Calculations with PBEsol in VASP gave mean nearest-neighbour distance, surface energy and band gap for 9 films that contain beryllium, as tabulated below.

```
crystal            crystal structure    film  mean nearest-neighbour distance (Å)  surface energy (J/m²)  band gap (eV)
LiBeBO3(010)                     P-1  11.9 Å                                 1.49                  1.339           4.61
BeO(10-10)                  wurtzite   7.0 Å                                 1.57                  1.499           5.67
MgBeO2(11-20)                   P3m1  10.5 Å                                 1.68                  0.623           3.48
Be2B(111)               antifluorite  10.6 Å                                 1.94                  2.033           0.00
Be4CdSe2S3(11-20)                R3m   3.6 Å                                 2.08                  0.355           3.23
BeCo2Si(110)                 Heusler   9.4 Å                                 2.27                  2.647           0.00
ZrBeSi(11-20)               P6_3/mmc   5.6 Å                                 2.35                  2.520           0.00
NaBeAs(11-20)               P6_3/mmc   7.6 Å                                 2.36                  0.933           1.59
Ta2Be(101)                    I4/mcm   3.8 Å                                 2.42                  3.010           0.00
```

Of all entries, Ta2Be(101) shows the highest surface energy and Be4CdSe2S3(11-20) the lowest: 3.010 J/m² against 0.355 J/m². Band gap generally runs against surface energy: crystals whose surface energy is higher mostly have a smaller band gap. An exception: BeO(10-10) has a surface energy of 1.499 J/m² against 0.355 J/m² for Be4CdSe2S3(11-20), so the higher value, but a band gap of 5.67 eV against 3.23 eV, which is larger.